This data set lists the lattice parameter b and volume per atom of 6 crystals of space group I2_12_12_1 that contain sulfur. All values were calculated with SevenNet-0 in SevenNet.

| crystal | b (Å) | volume per atom (Å³) |
|---|---|---|
| SnSeS | 6.2629 | 32.313 |
| InAgSeS | 6.0903 | 27.148 |
| GaAgSeS | 5.9657 | 23.898 |
| LiGaSeS | 5.8270 | 22.270 |
| InCuSeS | 5.6944 | 23.485 |
| GaCuSeS | 5.5248 | 20.743 |

On the whole, volume per atom and lattice parameter b rise together: where the volume per atom is larger, the lattice parameter b tends to be larger as well. The trend does not hold for InCuSeS and LiGaSeS. Although InCuSeS has the larger volume per atom of the two (23.485 Å³ versus 22.270 Å³), its lattice parameter b of 5.6944 Å is smaller than that of LiGaSeS (5.8270 Å). The values of lattice parameter b span from 5.5248 Å (GaCuSeS) up to 6.2629 Å (SnSeS).